With MACE-MPA-0 in MACE, the density and lattice parameter a were calculated for 13 crystals of space group Fm-3m that contain fluorine. The table collects the results. The column for mean atomic mass comes straight from the formula of each crystal, not from the calculations.

| crystal | density (g/cm³) | mean atomic mass (u) | a (Å) |
|---|---|---|---|
| NaPF6 | 2.3 | 21 | 7.91 |
| NaLi2CrF6 | 2.4 | 20 | 8.27 |
| K2NaCrF6 | 2.9 | 27 | 8.49 |
| TiCoF6 | 3.0 | 28 | 7.87 |
| Rb2KAlF6 | 3.4 | 35 | 8.82 |
| Rb3CeF6 | 3.5 | 51 | 9.93 |
| Rb2KInF6 | 3.6 | 44 | 9.30 |
| K2VTlF6 | 3.8 | 45 | 9.21 |
| Cs2HgMoF6 | 4.4 | 68 | 10.11 |
| Cs2NaMoF6 | 4.4 | 50 | 9.08 |
| Cs2TlMoF6 | 5.0 | 68 | 9.68 |
| Cs2TlFeF6 | 5.1 | 64 | 9.39 |
| KTl2MoF6 | 5.5 | 66 | 9.28 |

Crystals with a larger lattice parameter a mostly have a higher mean atomic mass as well, though the rule does not hold for every pair. One exception is NaLi2CrF6: its lattice parameter a is larger than that of TiCoF6 (8.27 Å against 7.87 Å), yet its mean atomic mass is lower, at 20 u against 28 u. At the top end of the lattice parameter a range stands Cs2HgMoF6 with 10.11 Å. The bottom end is TiCoF6 with 7.87 Å. For the crystals that contain sodium, 4 in number, the mean lattice parameter a is 8.44 Å. The rest come to 9.29 Å.